# On the shear modulus and volume per atom of crystals of three elements

Calculations with MACE-MPA-0 in MACE gave the shear modulus and volume per atom of 10 crystals of three elements, which are collected in the table below.

| crystal | structure | shear modulus (GPa) | volume per atom (Å³) |
|---|---|---|---|
| Al3FeO6 | R3 | 112.0 | 9.193 |
| FeCo3Pt4 | P-4m2 | 94.0 | 13.687 |
| Mg4Zn3O7 | R3m | 81.7 | 9.879 |
| SrPt3O6 | Cmmm | 59.4 | 12.729 |
| Ge3Sn3N8 | C2 | 56.0 | 13.485 |
| Al3FePt4 | P3m1 | 50.7 | 14.751 |
| BaSiO3 | Amm2 | 50.0 | 13.951 |
| SiCO4 | P2_1 | 42.7 | 11.104 |
| Mn3Cu5Ag2 | P4/mmm | 31.0 | 14.020 |
| InAuSe2 | P3m1 | 4.3 | 30.044 |

The table showed a tendency for the volume per atom to be smaller in crystals where the shear modulus was higher. This tendency did not hold for FeCo3Pt4 and SiCO4. Although FeCo3Pt4 had the higher shear modulus (94.0 GPa against 42.7 GPa), its volume per atom of 13.687 Å³ was larger than the 11.104 Å³ of SiCO4. The 3 crystals that contain iron had a mean shear modulus of 85.6 GPa, compared with 46.4 GPa for the others.